Results for crystals that contain molybdenum: density of states near the Fermi level and Fermi velocity

This table holds density of states near the Fermi level and Fermi velocity for 8 crystals that contain molybdenum. The values come from SCAN calculations run in GPAW. The crystal structures had been relaxed with PBE before these calculations. The mean atomic mass is not a result of the calculations. It follows directly from the formula.

```
crystal         DOS within 0.2 eV of the Fermi level (states/eV per atom)  mean atomic mass (u)  mean Fermi velocity (×10⁵ m/s)
WMo (Cmmm)                                                           0.48                 139.9                           8.225
TaWMo2 (P2/m)                                                        0.39                 139.2                           7.654
TaNbMo2 (P2/m)                                                       0.66                 116.4                           6.097
Ta2Mo (Fmmm)                                                         0.88                 152.6                           5.691
TiMo (Cmmm)                                                          1.15                  71.9                           4.493
MnMoP2 (P-3m1)                                                       0.44                  53.2                           4.295
NiMo (P4/mmm)                                                        0.96                  77.3                           4.059
TiMoCN (P3m1)                                                        0.87                  42.5                           2.684
```

Of all entries, WMo has the highest Fermi velocity (8.225 ×10⁵ m/s) and TiMoCN the lowest Fermi velocity (2.684 ×10⁵ m/s). There is a tendency for the mean atomic mass to be higher in crystals whose Fermi velocity is higher. TaWMo2 and Ta2Mo go against this. The Fermi velocity is 7.654 ×10⁵ m/s for TaWMo2 and 5.691 ×10⁵ m/s for Ta2Mo, while the mean atomic mass is 139.2 u for TaWMo2 and 152.6 u for Ta2Mo, so TaWMo2 has the lower mean atomic mass despite its higher Fermi velocity. For the 3 crystals that contain tantalum, the mean Fermi velocity is 6.481 ×10⁵ m/s. For all other crystals it is 4.751 ×10⁵ m/s.